### Table of crystals of space group P-6m2 with minimum direct gaps

For 10 crystals of space group P-6m2 I calculated the minimum direct gaps with TASK, using GPAW 26.7.0, and collected the results in the table below. The crystal structures were relaxed beforehand with rev-vdW-DF2, not with the method used for these values. Only the mean atomic mass is not a result of the calculations, since it is just the formula weight divided by the number of atoms.

\begin{tabular}{lrr}
\hline
crystal & minimum direct gap (eV) & mean atomic mass (u) \\
\hline
WMoTe2Se2 & 0.758 & 115.5 \\
WMoTe4 & 1.000 & 131.7 \\
WMo3O8 & 1.556 & 50.0 \\
BSb & 0.576 & 66.3 \\
BP & 1.210 & 20.9 \\
BN & 6.041 & 12.4 \\
WMo3S8 & 1.688 & 60.7 \\
Al2PN & 2.320 & 24.7 \\
WMo3Te8 & 1.055 & 124.4 \\
BAs & 1.173 & 42.9 \\
\hline
\end{tabular}

If you sort by minimum direct gap, BN comes out on top with 6.041 eV and BSb at the bottom with 0.576 eV. There is a general tendency for the minimum direct gap to be smaller when the mean atomic mass is higher, but it is a tendency, not a strict rule.

For WMoTe4 and BSb, the mean atomic mass is 131.7 u and 66.3 u, and the minimum direct gap is 1.000 eV and 0.576 eV. Here the crystal with the higher mean atomic mass has the larger minimum direct gap, against the tendency. In BN 6.041 eV, BP 1.210 eV, BAs 1.173 eV, BSb 0.576 eV, one element is replaced by heavier members of the same group, and each step gives a smaller value of the minimum direct gap.